Table of band gaps for crystals of space group C222 that contain silicon

GPAW 26.7.0 was used to calculate band gaps at the LDA level for 13 crystals of space group C222 that contain silicon, and the table reports the values obtained. Structural relaxation was performed separately, with PBEsol. The mean atomic mass is not a calculated result. It follows directly from the chemical formula.

| crystal | mean atomic mass (u) | band gap (eV) |
|---|---|---|
| Ta2NbSi6 | 69.3 | 0.000 |
| Si2SnO6 | 30.1 | 3.169 |
| NbW2Si6 | 69.9 | 0.000 |
| HfSi2O6 | 36.7 | 4.758 |
| SiGePb2 | 128.8 | 0.000 |
| ZrSi2O6 | 27.0 | 4.819 |
| Pd2SiGe | 78.4 | 0.000 |
| Si2GeO6 | 25.0 | 4.496 |
| SiGeSn2 | 84.5 | 0.000 |
| W2MoSi6 | 70.2 | 0.000 |
| Si2CO6 | 18.2 | 5.767 |
| WSi2O6 | 37.3 | 0.201 |
| TiSi2O6 | 22.2 | 4.187 |

Crystals with a higher mean atomic mass mostly have a smaller band gap. Compare HfSi2O6 (mean atomic mass 36.7 u, band gap 4.758 eV) with TiSi2O6 (mean atomic mass 22.2 u, band gap 4.187 eV). Here the crystal with the higher mean atomic mass has the larger band gap. Splitting the table into the 7 crystals that contain oxygen and the remainder gives mean band gaps of 3.914 eV and 0.000 eV, respectively. A close match in mean atomic mass between HfSi2O6 and WSi2O6 (36.7 u, 37.3 u) is accompanied by a clear difference in band gap (4.758 eV, 0.201 eV). For TiSi2O6 4.187 eV, ZrSi2O6 4.819 eV, HfSi2O6 4.758 eV, which differ only in one element from successive periods of the same group, the band gap follows no single trend.